Elastic constant C11, transverse speed of sound and Young's modulus in crystals of space group R3m

Below you find the elastic constant C11, transverse speed of sound and Young's modulus of 11 crystals of space group R3m. None of these values were measured. They were calculated with SevenNet-0 in SevenNet.

| crystal | C11 (GPa) | transverse speed of sound (km/s) | Young's modulus (GPa) |
|---|---|---|---|
| Zr2Hf2NbN5 | 394.8 | 3.018 | 243 |
| ZnSiN2 | 293.9 | 4.071 | 202 |
| Ga4InN5 | 278.2 | 3.462 | 192 |
| Si3PbC4 | 381.2 | 3.289 | 165 |
| AlB4As4N | 233.8 | 3.480 | 151 |
| TiMo2Si2C5 | 275.4 | 2.710 | 104 |
| Al5SbAs2P2 | 116.7 | 3.073 | 82 |
| MgZnCd2Se4 | 73.4 | 1.867 | 44 |
| ZnCuSe2 | 83.1 | 1.532 | 35 |
| ZnCd4Te4Se | 49.7 | 1.373 | 28 |
| NiSnSb2 | 62.4 | 1.010 | 18 |

Let us start with the elastic constant C11. Zr2Hf2NbN5 has the highest elastic constant C11 in the table, at 394.8 GPa. ZnCd4Te4Se has the lowest, at 49.7 GPa. Now compare the elastic constant C11 with the Young's modulus. Crystals with a higher elastic constant C11 mostly have a higher Young's modulus as well. This is a tendency, not a strict rule. The trend has exceptions, and Si3PbC4 and ZnSiN2 are one example. Si3PbC4 has a higher elastic constant C11 than ZnSiN2 (381.2 GPa versus 293.9 GPa). Still, the Young's modulus of Si3PbC4 is lower (165 GPa versus 202 GPa). A calculation does not prove that a crystal can be made. Some of these crystals exist only on paper.